For 14 crystals of space group P4/mmm that contain selenium, the volume per atom and density were calculated with PET-OMAD-S using UPET, and the results are given below. Unlike the other columns, the mean atomic mass follows directly from each formula.

```
crystal     volume per atom (Å³)  density (g/cm³)  mean atomic mass (u)
SiH2Se                     13.47              3.4                  27.3
Ca2SeO                     20.15              3.6                  43.8
Sc2SeS                     18.35              4.5                  50.2
Y2SeS                      21.67              5.5                  72.2
KCu4Se3                    18.83              5.8                  66.3
KLaHf2Se6                  27.36              6.1                 100.9
La2SeS                     25.78              6.3                  97.2
BaPbSe2                    32.06              6.5                 125.6
TeSe                       26.25              6.5                 103.3
ScPbSe2                    24.28              7.0                 102.5
GePbSe2                    25.35              7.2                 109.4
PtGe3TeSe3                 20.95              7.7                  97.2
SnPb3Te3Se                 31.66              7.9                 150.3
Hg3PbTe3Se                 27.61              9.6                 158.8
```

- The largest volume per atom in the table belongs to BaPbSe2, at 32.06 Å³, and the smallest to SiH2Se, at 13.47 Å³.
- Where the mean atomic mass is higher, the volume per atom is mostly larger too.
- GePbSe2 and KLaHf2Se6 go against this tendency. The mean atomic mass of GePbSe2 is higher (109.4 u against 100.9 u), yet its volume per atom is smaller: 25.35 Å³ against 27.36 Å³.
- In Sc2SeS 18.35 Å³, Y2SeS 21.67 Å³, La2SeS 25.78 Å³, only one element changes, down its group, and the volume per atom grows with every step.

Some of these crystals exist only on paper. Calculations like these do not show whether they can be made.